Calculated degree of spin polarisation near the Fermi level and net spin moment per atom for crystals that contain nitrogen

For 6 crystals that contain nitrogen, the degree of spin polarisation near the Fermi level and net spin moment per atom were calculated with revPBE in FLEUR MaX-R8.1. The results are given below. All structures had previously been relaxed with PBE. Unlike the other columns, the mean atomic mass follows from the formula alone.

```json
[
  {"crystal": "TiCrCN (P4/mmm)", "degree of spin polarisation (%)": 54.0, "mean atomic mass (u)": 31.47, "net moment per atom (μB)": 0.601},
  {"crystal": "CrN (rock salt)", "degree of spin polarisation (%)": 73.6, "mean atomic mass (u)": 33.00, "net moment per atom (μB)": 1.258},
  {"crystal": "CrMoCN (R3m)", "degree of spin polarisation (%)": 14.2, "mean atomic mass (u)": 43.49, "net moment per atom (μB)": 0.307},
  {"crystal": "Zr2VCN2 (Immm)", "degree of spin polarisation (%)": 30.6, "mean atomic mass (u)": 45.57, "net moment per atom (μB)": 0.168},
  {"crystal": "Ti2CrWN4 (P-3m1)", "degree of spin polarisation (%)": 12.9, "mean atomic mass (u)": 48.45, "net moment per atom (μB)": 0.265},
  {"crystal": "Nb2CrWN4 (P-3m1)", "degree of spin polarisation (%)": 4.6, "mean atomic mass (u)": 59.71, "net moment per atom (μB)": 0.145}
]
```

The mean atomic mass mostly decreases as the net spin moment per atom increases, with some exceptions. The tendency does not hold for CrN and TiCrCN. Although CrN has a larger net spin moment per atom (1.258 μB against 0.601 μB), its mean atomic mass is higher (33.00 u against 31.47 u). At 1.258 μB, the net spin moment per atom of CrN is the largest in the set. The net spin moment per atom of Nb2CrWN4, 0.145 μB, is the smallest.